**Calculated ionisation energy, minimum direct gap and electron affinity of films that contain tellurium**

Ran 7 films that contain tellurium in Quantum ESPRESSO 7.5 with PBEsol. The table lists the resulting ionisation energy, minimum direct gap and electron affinity. Structures were relaxed beforehand with a different method, PBE.

| crystal | crystal structure | film | ionisation energy (eV) | minimum direct gap (eV) | electron affinity (eV) |
|---|---|---|---|---|---|
| BeTe(11-20) | wurtzite | 16.0 Å | 5.2 | 2.13 | 3.13 |
| Ge2TeS(010) | Cm | 4.0 Å | 5.0 | 1.22 | 4.02 |
| Cd3TeSeS(100) | Imm2 | 8.9 Å | 5.5 | 1.10 | 4.37 |
| GeTe(11-20) | R3m | 6.3 Å | 5.0 | 0.63 | 4.43 |
| CdHgTeSe(11-20) | R3m | 9.1 Å | 5.3 | 0.91 | 4.44 |
| ZnHg2Te3(010) | Imm2 | 13.8 Å | 5.0 | 0.49 | 4.53 |
| Sr3Cd3Ge3Te8Se4(100) | – | 13 Å, Se at the surface | 5.4 | 0.69 | 4.73 |

Minimum direct gap runs from 0.49 eV for ZnHg2Te3(010) up to 2.13 eV for BeTe(11-20). Minimum direct gap and electron affinity tend to move in opposite directions here. There are exceptions. One case that does not fit: CdHgTeSe(11-20) against GeTe(11-20). The minimum direct gap of CdHgTeSe(11-20) is larger (0.91 eV against 0.63 eV). Its electron affinity is larger (4.44 eV against 4.43 eV).